### Density, maximum atomic spin moment and mean nearest-neighbour distance for crystals that contain manganese

For each of 7 crystals that contain manganese, the table gives density, maximum atomic spin moment and mean nearest-neighbour distance. These are PBE results obtained with VASP. Measured volumes are usually slightly smaller than those from PBE, so the densities here are likely slightly too low.

```
crystal             density (g/cm³)  max. spin moment of an atom (μB)  mean nearest-neighbour distance (Å)
Mn3Co2Ni (P4/mmm)              7.91                              3.28                                 2.49
Mn3Fe2Ni5 (P4/mmm)             7.82                              3.55                                 2.50
Mn2Fe2N (Cmmm)                 7.32                              2.34                                 1.90
NbMnN (I-4m2)                  7.24                              2.86                                 2.03
MnGa2Se4 (I-42m)               4.74                              4.21                                 2.47
MnS (Cmc2_1)                   3.49                              4.04                                 2.37
Na4MnNiCl8 (P2/m)              2.58                              4.46                                 2.57
```

As a tendency, mean nearest-neighbour distance is larger in crystals whose maximum atomic spin moment is larger. The tendency does not hold for MnGa2Se4 and Mn3Fe2Ni5. Although the maximum atomic spin moment of MnGa2Se4 (4.21 μB) is larger than that of Mn3Fe2Ni5 (3.55 μB), its mean nearest-neighbour distance (2.47 Å) is smaller than that of Mn3Fe2Ni5 (2.50 Å).